### Crystals of space group I-42d that contain arsenic, with calculated density and lattice parameter a

This table gives the density and lattice parameter a of 9 crystals of space group I-42d that contain arsenic. The values come from SevenNet-l3i5 calculations run in SevenNet. The mean atomic mass follows directly from the formula of each crystal.

| crystal | density (g/cm³) | a (Å) | mean atomic mass (u) |
|---|---|---|---|
| CdSnAs2 | 5.36 | 6.2113 | 95 |
| CdGeAs2 | 5.27 | 6.0511 | 84 |
| ZnSnAs2 | 5.25 | 5.9332 | 83 |
| MgHfAs2 | 5.22 | 6.0483 | 88 |
| Ga2AsP | 4.60 | 5.6191 | 61 |
| ZnGeAs2 | 5.07 | 5.7486 | 72 |
| BeSiAs2 | 4.01 | 5.3687 | 47 |
| MgSiAs2 | 3.48 | 5.9779 | 51 |
| ZnSiAs2 | 4.53 | 5.6720 | 61 |

Crystals with a larger lattice parameter a mostly have a higher mean atomic mass as well. This is a tendency, and exceptions occur. Against the trend, the mean atomic mass of MgSiAs2 is lower than that of ZnGeAs2, at 51 u against 72 u. This holds although the lattice parameter a of MgSiAs2 is larger, at 5.9779 Å against 5.7486 Å. Among these crystals, the lattice parameter a is largest for CdSnAs2 (6.2113 Å). It is smallest for BeSiAs2 (5.3687 Å).